## Table: mean nearest-neighbour distance and lattice parameter c for crystals of the NiAs type

The table lists 10 crystals of the NiAs type. For each, the mean nearest-neighbour distance and lattice parameter c come from r2SCAN+SOC calculations run in the unnamed code.

\begin{tabular}{lrr}
\hline
crystal & mean nearest-neighbour distance (Å) & c (Å) \\
\hline
ZrN & 2.2944 & 5.49 \\
SrO & 2.5696 & 6.21 \\
IrPb & 2.7822 & 5.59 \\
CuSn & 2.5996 & 5.00 \\
NbRh & 2.6255 & 5.39 \\
AuBi & 2.8956 & 5.56 \\
CoTe & 2.5995 & 5.34 \\
BaO & 2.7413 & 6.62 \\
NbCu & 2.4691 & 4.69 \\
TaN & 2.2079 & 5.63 \\
\hline
\end{tabular}

Of the crystals in the table, AuBi has the largest mean nearest-neighbour distance, 2.8956 Å, and TaN the smallest mean nearest-neighbour distance, 2.2079 Å. In this table the lattice parameter c and the mean nearest-neighbour distance show no clear relation. The lattice parameter c of IrPb is 5.59 Å, that of TaN 5.63 Å, almost equal. Their mean nearest-neighbour distances differ clearly, 2.7822 Å against 2.2079 Å.